### Density of states near the Fermi level and defect formation energy in a set of oxygen interstitials

All values in the table are calculated results: the density of states near the Fermi level and defect formation energy of 13 oxygen interstitials, obtained with PBEsol in GPAW.

| crystal | crystal structure | defect | DOS within 0.4 eV of the Fermi level (states/eV per atom) | defect formation energy (eV) |
|---|---|---|---|---|
| TaNb2N3 | P-6m2 | O interstitial, +1.5% biaxial strain in the (0001) plane, cell of 25 atoms | 0.07 | 0.0 |
| RuTe2 | Pa-3 | O interstitial, cell of 25 atoms | 0.13 | 0.6 |
| HfTiC2 | R-3m | O interstitial, cell of 29 atoms | 0.18 | 1.2 |
| NbWMoSi6 | Fmm2 | O interstitial, cell of 28 atoms | 0.24 | 0.3 |
| Ti4C3N | Pm-3m | O interstitial, cell of 33 atoms | 0.25 | 2.2 |
| Cu | fcc | O interstitial, cell of 28 atoms | 0.27 | 0.5 |
| ZrTiN2 | P-6m2 | O interstitial, cell of 37 atoms | 0.28 | 0.2 |
| WSiGe | P4/nmm | O interstitial, cell of 25 atoms | 0.33 | 4.4 |
| IrSnO4 | I4_1md | O interstitial, cell of 25 atoms | 0.38 | 2.4 |
| Sr2CuAsO6 | Fm-3m | O interstitial, cell of 41 atoms | 0.39 | 2.9 |
| TaNbMoP3 | P3m1 | O interstitial, +1% biaxial strain in the (0001) plane, cell of 25 atoms | 0.39 | 0.9 |
| InTe | rock salt | O interstitial, cell of 33 atoms | 0.41 | -0.7 |
| CaAl2 | cubic Laves | O interstitial, cell of 25 atoms | 0.47 | -3.8 |

Looking at the density of states near the Fermi level, the two ends are the O interstitial in CaAl2 (0.47 states/eV per atom) and the O interstitial in TaNb2N3 (0.07 states/eV per atom). We looked for a link between the defect formation energy and the density of states near the Fermi level, but in this table there is no clear one.

For these neutral defects, the energies assume that atoms are exchanged with the pure elements.